### Values of formation energy and band gap obtained for crystals that contain cadmium

Using VASP with HSE06, the formation energy and band gap were computed for 9 crystals that contain cadmium. The table below summarises the results.

| crystal | structure | formation energy (eV/atom) | band gap (eV) |
|---|---|---|---|
| Cd4SiSnO8 | P2/m | −1.5248 | 2.23 |
| MgCd2S3 | Immm | −0.9094 | 1.65 |
| Zn4CdTeSe4 | R3m | −0.7529 | 0.66 |
| CdS | P4_2/mnm | −0.7136 | 2.29 |
| Cd5HgSe6 | P31m | −0.6787 | 1.26 |
| Cd3Hg2SeS4 | I-4m2 | −0.5455 | 1.04 |
| CdTe | P6_422 | −0.4712 | 0.87 |
| CdGeAs2 | I-42d | −0.1608 | 0.48 |
| CdPbP2 | I-42d | 0.0589 | 0.18 |

Crystals with a larger band gap tended to have a lower formation energy. One exception was CdS, whose band gap of 2.29 eV was larger than the 1.65 eV of MgCd2S3, while its formation energy, −0.7136 eV/atom, was higher than that of MgCd2S3, −0.9094 eV/atom. Of the crystals in the table, CdS had the largest band gap, at 2.29 eV, and CdPbP2 the smallest, at 0.18 eV. The 3 crystals that contain sulfur had a mean band gap of 1.66 eV, compared with 0.95 eV for the others.